# Crystals that contain molybdenum: calculated density of states near the Fermi level and density

This table collects the calculated density of states near the Fermi level and density of 7 crystals that contain molybdenum. VASP 6.6.1 serves for all calculations, which use PBE+rVV10L.

```
crystal     structure  DOS within 0.2 eV of the Fermi level (states/eV per atom)  density (g/cm³)
WMo         CsCl type                                                      0.520           14.645
Hf2MoCN2         P3m1                                                      0.351           11.996
HfMo2N3         P-3m1                                                      0.497           10.771
MoC           WC type                                                      0.211            8.673
ZrMo2     cubic Laves                                                      0.556            8.600
Zr2MoN3         P-3m1                                                      0.516            7.805
HfMoSe4        P4/mmm                                                      0.482            7.490
```

The table spans density values between 7.490 g/cm³, for HfMoSe4, and 14.645 g/cm³, for WMo. No systematic connection between density and density of states near the Fermi level appears in these data. MoC and ZrMo2 have nearly the same density (8.673 g/cm³ and 8.600 g/cm³) but clearly different density of states near the Fermi level (0.211 states/eV per atom and 0.556 states/eV per atom).